The table lists maximum shift of a host atom and outward shift of the neighbours for 18 point defects in crystals that contain boron, calculated with PET-OMat-S in UPET.

```
crystal   crystal structure                                                                 defect  max. shift of a host atom (Å)  mean outward shift of neighbours (Å)
LaCr2BO6                R32                                           La vacancy, cell of 39 atoms                          0.593                                -0.453
YNi2B2C              I4/mmm                                     B-on-Ni antisite, cell of 30 atoms                          0.155                                -0.139
Mg6Zn2BN             P4/mmm                                     B-on-Zn antisite, cell of 40 atoms                          0.630                                -0.135
AlB4Sb5                Imm2                              B vacancy (site 2 of 2), cell of 29 atoms                          0.225                                -0.090
FeBO3                  R-3c                                     B-on-Fe antisite, cell of 40 atoms                          0.365                                -0.064
Co23B6                Fm-3m                                            B vacancy, cell of 28 atoms                          0.047                                -0.040
Fe6Ge2B               P-62m                            Fe vacancy (13-fold site), cell of 26 atoms                          0.118                                -0.032
GaB6As                   C2                      As-on-Ga antisite (site 1 of 2), cell of 32 atoms                          0.227                                 0.001
B4AsP3                 Amm2                     B vacancy (next to 1 As and 3 P), cell of 31 atoms                          0.162                                 0.012
ScRuB                 P-62m                                           Ru vacancy, cell of 26 atoms                          0.292                                 0.016
B5P4N                    Cm                              P vacancy (site 1 of 4), cell of 29 atoms                          0.577                                 0.048
BN                 wurtzite                                            N vacancy, cell of 47 atoms                          0.105                                 0.056
LaB4C2               P4/mmm                                      B-on-C antisite, cell of 28 atoms                          0.109                                 0.092
BP              zinc blende                                            P vacancy, cell of 53 atoms                          0.103                                 0.103
ThRu3B2              P6/mmm                                     Ru-on-B antisite, cell of 36 atoms                          0.489                                 0.176
In5BP2N4               P3m1                             In vacancy (site 5 of 5), cell of 35 atoms                          0.215                                 0.179
GaBAsP                  R3m  P vacancy, −1.2% biaxial strain in the (0001) plane, cell of 27 atoms                          0.433                                 0.334
InBP2                  P3m1                                     In-on-B antisite, cell of 36 atoms                          0.508                                 0.410
```

Sorting by the maximum shift of a host atom leaves the outward shift of the neighbours without a clear pattern. The maximum shift of a host atom is largest for the B-on-Zn antisite in Mg6Zn2BN, at 0.630 Å, and smallest for the B vacancy in Co23B6, at 0.047 Å.